**Crystals that contain tin and their mean nearest-neighbour distance and density**

For 13 crystals that contain tin, the mean nearest-neighbour distance and density were calculated with PBEsol, using VASP. The results are given in the following table.

| crystal | mean nearest-neighbour distance (Å) | density (g/cm³) |
|---|---|---|
| Li4Mg2SiSn (Cmm2) | 2.7095 | 2.7 |
| Si3Sn (P2_1/m) | 2.4156 | 3.7 |
| Al2CdSnSb4 (Cm) | 2.6981 | 5.1 |
| ZrSi2SnO8 (Pmmm) | 1.8858 | 5.3 |
| Sn3Se2S2 (P-1) | 2.7179 | 5.3 |
| HfSnO4 (Pmc2_1) | 1.9768 | 5.3 |
| In2CdSnAs3P (Cm) | 2.5747 | 5.4 |
| Sn2SeO3 (R-3m) | 2.2075 | 5.9 |
| NbVSn2O8 (Immm) | 1.9909 | 6.1 |
| BeAu2SnS4 (I-4) | 2.2396 | 6.6 |
| GeSnBi2Te5 (Cm) | 2.9447 | 7.1 |
| ZrSn2Pb3O9 (Amm2) | 2.1046 | 8.6 |
| Au5Pd3Sn8 (P-3m1) | 2.7597 | 11.0 |

The values in the table gave no indication that the density depended on the mean nearest-neighbour distance in a systematic way. With values of mean nearest-neighbour distance of 2.7179 Å and 2.7597 Å, Sn3Se2S2 and Au5Pd3Sn8 were almost alike in this respect, yet their density was clearly different: 5.3 g/cm³ for Sn3Se2S2 and 11.0 g/cm³ for Au5Pd3Sn8. The mean nearest-neighbour distance was largest for GeSnBi2Te5, at 2.9447 Å, and smallest for ZrSi2SnO8, at 1.8858 Å.